This table holds calculated elastic constant C11, effective electron mass and effective hole mass for 11 crystals that contain germanium. The method is r2SCAN, and the program is GPAW 26.7.0.

\begin{tabular}{lrrrr}
\hline
crystal & structure & C11 (GPa) & electron mass (mₑ) & hole mass (mₑ) \\
\hline
CsGeI3 & cubic perovskite & 44.3 & 0.10 & 0.051 \\
CsGeBr3 & cubic perovskite & 55.6 & 0.13 & 0.066 \\
CsGeCl3 & cubic perovskite & 65.8 & 0.16 & 0.086 \\
Ga2GeS & I-42d & 99.5 & 0.08 & 0.261 \\
Ga2CdGeAs4 & I-42m & 105.0 & 0.03 & 0.084 \\
ZnGeP2 & I-42d & 137.0 & 0.36 & 0.210 \\
Be2SiGeAs4 & I-4 & 140.7 & 0.31 & 0.214 \\
Be2GeSnP4 & I-4 & 145.5 & 0.36 & 0.252 \\
SiGe & zinc blende & 148.0 & 0.27 & 0.155 \\
Be2SiGeP4 & I-4 & 168.0 & 0.33 & 0.285 \\
Si3Ge & P3m1 & 188.4 & 0.28 & 0.212 \\
\hline
\end{tabular}

Crystals with a larger effective hole mass mostly have a higher elastic constant C11 too. Ga2GeS and SiGe go against this. Ga2GeS has the larger effective hole mass, 0.261 mₑ to 0.155 mₑ, while its elastic constant C11 of 99.5 GPa is lower than the 148.0 GPa of SiGe. In CsGeCl3 65.8 GPa, CsGeBr3 55.6 GPa, CsGeI3 44.3 GPa, one element moves down its group and the elastic constant C11 decreases step by step. Split the table: 3 crystals contain caesium. Their mean elastic constant C11 is 55.2 GPa, against 141.5 GPa for the rest. The elastic constant C11 ranges from 44.3 GPa for CsGeI3 up to 188.4 GPa for Si3Ge.

Whether all of these crystals can be made is not something these calculations show. Some are known only on paper.